### Crystals of space group Imm2, calculated band gaps

The band gaps below were calculated for 12 crystals of space group Imm2 with r2SCAN, using VASP. The mean atomic mass is not a calculated result. It follows from the formula.

```
crystal	mean atomic mass (u)	band gap (eV)
SrSi6N8	24.5	3.708
MgZn2O3	33.8	1.982
Ba3SrNi4O8	53.9	0.792
GaIn2N3	56.9	0.353
SiGe3	61.5	0.404
TiCu2Se3	68.6	0.547
Hf2TiCN2	74.1	0.000
Cd5SeS4	76.9	1.330
Ta3WN4	97.8	0.000
PtRu3	124.6	0.000
Al2GaBi3	125.1	0.000
ZrHfW2Mo2	138.2	0.000
```

The band gap is mostly smaller where the mean atomic mass is higher. Against this tendency, the mean atomic mass of Cd5SeS4 exceeds that of GaIn2N3 (76.9 u against 56.9 u), while its band gap is larger: 1.330 eV against 0.353 eV.